Calculated maximum shift of a host atom and outward shift of the neighbours for strontium vacancies

The table lists the maximum shift of a host atom and outward shift of the neighbours of 15 strontium vacancies. We calculate all values with PET-OMat-S in UPET.

| crystal | crystal structure | defect | max. shift of a host atom (Å) | mean outward shift of neighbours (Å) |
|---|---|---|---|---|
| SrTe | rock salt | Sr vacancy, cell of 31 atoms | 0.08 | 0.1 |
| SrCaBr4 | R-3m | Sr vacancy, cell of 23 atoms | 0.13 | 0.1 |
| SrS | rock salt | Sr vacancy, cell of 31 atoms | 0.13 | 0.1 |
| SrAl2 | cubic Laves | Sr vacancy, cell of 23 atoms | 0.26 | 0.0 |
| SrCrO3 | cubic perovskite | Sr vacancy, cell of 39 atoms | 0.12 | 0.1 |
| Sr2As | I4/mmm | Sr vacancy (8-fold site), cell of 29 atoms | 0.49 | -0.1 |
| Sr6GaN5 | P6_3/mcm | Sr vacancy, cell of 23 atoms | 0.37 | 0.2 |
| Sr4Bi3 | I-43d | Sr vacancy, cell of 27 atoms | 0.49 | 0.0 |
| SrMg4Ti | P-6m2 | Sr vacancy, cell of 35 atoms | 0.20 | -0.1 |
| Sr2NiMoO6 | I4/m | Sr vacancy, cell of 39 atoms | 0.15 | 0.1 |
| Sr2SnS4 | Ama2 | Sr vacancy (8-fold site), cell of 27 atoms | 0.45 | 0.1 |
| Sr3P2O8 | R-3m | Sr vacancy (10-fold site), cell of 51 atoms | 0.42 | 0.1 |
| BaSr2Hf3O9 | P4/mmm | Sr vacancy, cell of 29 atoms | 0.14 | 0.1 |
| Ba3SrS4 | Pm-3m | Sr vacancy, cell of 31 atoms | 0.25 | 0.3 |
| SrWO4 | I4_1/a | Sr vacancy, cell of 23 atoms | 0.62 | 0.2 |

Of all the crystals here, the Sr vacancy in SrWO4 shows the largest maximum shift of a host atom, at 0.62 Å, while the Sr vacancy in SrTe shows the smallest maximum shift of a host atom, at 0.08 Å. The maximum shift of a host atom does not follow the outward shift of the neighbours in any clear way here.